Calculated minimum direct gaps of crystals of space group C2/c

For 9 crystals of space group C2/c I computed the minimum direct gaps with PBE in GPAW 26.7.0. The table gives the results. I list the mean atomic mass for reference. It comes from the formula, not from the calculations.

```
crystal   minimum direct gap (eV)  mean atomic mass (u)
YNbO4                         3.8                    41
Si5Ge3                        0.7                    45
Li5ZrP3                       0.9                    24
TaAgO3                        2.2                    67
Y2C2N4O                       3.6                    30
VAgO3                         2.0                    41
Li5TiP3                       0.8                    19
Li5HfP3                       1.1                    34
Mg3Al2N4                      2.7                    20
```

YNbO4 has the largest minimum direct gap in the table (3.8 eV), and Si5Ge3 has the smallest minimum direct gap (0.7 eV). The mean atomic mass and the minimum direct gap do not appear to be related in any clear way here. For the 4 crystals that contain oxygen, the minimum direct gap averages 2.9 eV, while the others average 1.2 eV. Along Li5TiP3 0.8 eV, Li5ZrP3 0.9 eV, Li5HfP3 1.1 eV, one element goes down a group of the periodic table and the minimum direct gap goes up throughout.